# Elastic constant C12 and elastic constant C13 of crystals that contain cadmium

For 7 crystals that contain cadmium we calculated the elastic constant C12 and elastic constant C13 with rev-vdW-DF2, running CP2K, and the results are summarised below.

```
crystal    structure  C12 (GPa)  C13 (GPa)
ZnCd3Se3S        R3m         42         36
Cd2Bi2Se5      P-3m1         32         28
CdI2            R-3m         15          8
CdHgS2          P3m1         48         40
CdCl2           R-3m         21         12
Cd5Te4Se      I4/mmm         45         30
CdBr2           R-3m         18         10
```

The elastic constant C12 ranges from 15 GPa for CdI2 to 48 GPa for CdHgS2. Crystals with a higher elastic constant C12 tend to have a higher elastic constant C13 as well. Compare Cd5Te4Se and ZnCd3Se3S: 45 GPa against 42 GPa for the elastic constant C12, but 30 GPa against 36 GPa for the elastic constant C13, so the elastic constant C13 of Cd5Te4Se is lower despite its higher elastic constant C12. The 3 crystals that contain selenium have a mean elastic constant C12 of 40 GPa, against 26 GPa for the rest.